### Calculated formation energy and band gap of crystals that contain titanium

We calculated the formation energy and band gap of 9 crystals that contain titanium with PBE. The calculations were run in GPAW. The results are in the table.

```
crystal             formation energy (eV/atom)  band gap (eV)
TiSO (Cmmm)                             -1.993          0.000
ZrTi2MoSi4 (Pm)                         -0.645          0.000
TiB2 (P6/mmm)                           -1.056          0.000
TiRh4W (F-43m)                          -0.002          0.000
TiInCN (R3m)                            -0.045          0.179
Ti2ZnGeO6 (R3)                          -2.235          1.519
Ti3Si3N8 (Pm)                           -1.069          1.774
SrTiO3 (R3m)                            -3.122          2.125
BaSrZrTiO6 (F-43m)                      -3.178          2.364
```

Crystals with a larger band gap mostly have a lower formation energy. This is a trend, not a strict rule. The trend does not hold for TiInCN and TiSO. TiInCN has a band gap of 0.179 eV and TiSO one of 0.000 eV. Still, the formation energy of TiInCN is higher: -0.045 eV/atom against -1.993 eV/atom. We split the table into two groups. The 4 crystals that contain oxygen have a mean band gap of 1.502 eV. The others average 0.391 eV.